The table below lists the elastic constant C11 and maximum zone-centre phonon frequency without LO shift of 19 crystals of space group P3m1, as calculated with MACE-MPA-0 in MACE 0.3.16.

| crystal | C11 (GPa) | max. phonon at Γ, no LO shift (cm⁻¹) |
|---|---|---|
| TiTa3Nb4C4 | 423.7 | 591.17 |
| TaSi2C3 | 321.3 | 785.13 |
| GePb3C2 | 76.1 | 418.41 |
| NiIr2SiGe2 | 208.4 | 308.78 |
| LiInTe2 | 39.0 | 373.55 |
| GaInSbN | 73.9 | 457.39 |
| Mg3HgTe2SeS | 61.3 | 345.16 |
| Si3Sn2C3 | 146.9 | 840.87 |
| Co3PdPt2 | 358.5 | 246.95 |
| TaCo3Ru2 | 337.4 | 249.12 |
| InCuPd | 198.8 | 182.64 |
| Cd3TeSeS | 61.2 | 242.84 |
| MnFe2PtGe2 | 160.7 | 231.35 |
| TaCo2Cu | 227.6 | 231.27 |
| CoNi2Ir3Si3 | 273.4 | 366.82 |
| Al3CuAg | 125.9 | 310.00 |
| NbRuN2 | 248.5 | 453.41 |
| Mn5HgTe6 | 56.0 | 170.84 |
| Si3Ge2Sn2C3 | 150.8 | 662.51 |

The maximum zone-centre phonon frequencies without LO shift range from 170.84 cm⁻¹ for Mn5HgTe6 to 840.87 cm⁻¹ for Si3Sn2C3. For the crystals listed here, the elastic constant C11 and the maximum zone-centre phonon frequency without LO shift appear to be unrelated. For the subset of 5 crystals that contain carbon, the average maximum zone-centre phonon frequency without LO shift amounts to 659.62 cm⁻¹, whereas the other crystals average 297.87 cm⁻¹.